This brief covers 10 films with (010) faces. The mean nearest-neighbour distance and surface energy in the table come from my SevenNet-0 calculations in SevenNet 0.13.0.

```
crystal          crystal structure    film  mean nearest-neighbour distance (Å)  surface energy (J/m²)
ZrWSi2(010)                 Pmc2_1  15.0 Å                                 2.56                    2.1
Nb2AsP(010)                     Pc  14.5 Å                                 2.52                    1.4
AlGa2SbAs2(010)                 Cm   6.3 Å                                 2.49                    0.5
CoCuSi2(010)                Pmc2_1  11.5 Å                                 2.32                    1.4
YSc2N3(010)                   Immm   6.9 Å                                 2.29                    1.1
Mg4CdO5(010)                  Immm   4.4 Å                                 2.15                    0.7
ZrHfO4(010)                   Pmmn   5.4 Å                                 2.11                    1.5
Ta2VC3(010)                   C2/c   9.3 Å                                 2.10                    2.7
Ti4CN3(010)                   C2/m   7.5 Å                                 2.04                    2.8
Ta2O5(010)                    Pmmn  13.0 Å                                 1.93                    0.6
```

The mean nearest-neighbour distance does not follow the surface energy in any clear way here. Of all entries, ZrWSi2(010) shows the largest mean nearest-neighbour distance, 2.56 Å. At the other end is Ta2O5(010), with 1.93 Å.